Using PBE as implemented in the unnamed plane-wave code, we computed the density, mean nearest-neighbour distance, formation energy and bulk modulus of 9 crystals that contain arsenic. The table below summarizes these values.

```
crystal      structure  density (g/cm³)  mean nearest-neighbour distance (Å)  formation energy (eV/atom)  bulk modulus (GPa)
Al4AsP3           Amm2              2.7                                2.396                       -0.59                78.6
Ca2Mg4AsN3          Cm              3.1                                2.269                       -0.68                76.7
Ga5As2P3           R3m              4.5                                2.403                       -0.39                69.9
GaAs         NiAs type              6.1                                2.707                        0.00                68.7
AlAs          wurtzite              3.6                                2.478                       -0.49                67.2
Al2Ga2Sb3As       Fmm2              4.6                                2.578                       -0.22                50.7
In6SbAs2P3        P31m              5.0                                2.628                       -0.19                50.4
In4SbAsP2           Pm              5.0                                2.630                       -0.17                48.8
ZrAsPS6             Pm              2.6                                2.155                       -0.57                16.9
```

Of all the entries, GaAs reaches the highest density, 6.1 g/cm³, whereas ZrAsPS6 shows the lowest, 2.6 g/cm³. In general, the mean nearest-neighbour distance is larger where the density is higher, although the trend is not strict. Compare Ca2Mg4AsN3 with Al4AsP3. The density is higher for Ca2Mg4AsN3 (3.1 g/cm³ against 2.7 g/cm³), but the mean nearest-neighbour distance of Ca2Mg4AsN3 is smaller (2.269 Å against 2.396 Å). Averaged over the 3 crystals that contain gallium, the density is 5.1 g/cm³, compared with 3.7 g/cm³ for the remaining ones.